# Calculated volume per atom, electronic permittivity, bulk modulus and static permittivity of crystals that contain oxygen

For 14 crystals that contain oxygen I computed volume per atom, electronic permittivity, bulk modulus and static permittivity at the PBE level in VASP. The table gives the values.

```
crystal    structure  volume per atom (Å³)  electronic relative permittivity  bulk modulus (GPa)  static relative permittivity
CsRbCl2O6        R3m                20.991                             2.308                 8.9                           5.9
HfSi2O6           C2                16.201                             2.592                27.0                           4.8
GeO2          P3_221                14.368                             3.125                36.8                           6.4
SiSnN2O           Cc                15.284                             4.077                74.0                           7.7
MgHfO3          C2/m                13.076                             3.624                96.3                          10.3
Mg3ZnO4        P-43m                12.235                             3.357               119.2                           6.8
WSO6             R-3                10.279                             6.961               124.7                         128.3
AlHO2         Pmn2_1                 7.255                             3.194               153.2                          10.3
Mg4SiGeO8       C2/m                10.300                             3.241               153.7                          10.7
AlIn3O6           R3                11.969                             4.677               163.3                          13.8
HfZnO3           R3c                11.855                             4.723               164.3                          35.1
YAlO3            R32                11.636                             3.928               171.3                          18.9
ZrO2        P4_2/mnm                13.085                             5.092               196.0                          41.1
AlBO3           R-3c                 8.150                             3.215               203.5                           8.8
```

Sorting by bulk modulus shows a tendency: the crystals with a higher bulk modulus mostly have a higher static permittivity. AlBO3 and WSO6 are an exception. AlBO3 has the higher bulk modulus (203.5 GPa against 124.7 GPa). Yet its static permittivity is lower, at 8.8 against 128.3. The mean bulk modulus is 172.8 GPa for the 4 crystals that contain aluminium and 100.1 GPa for those that do not.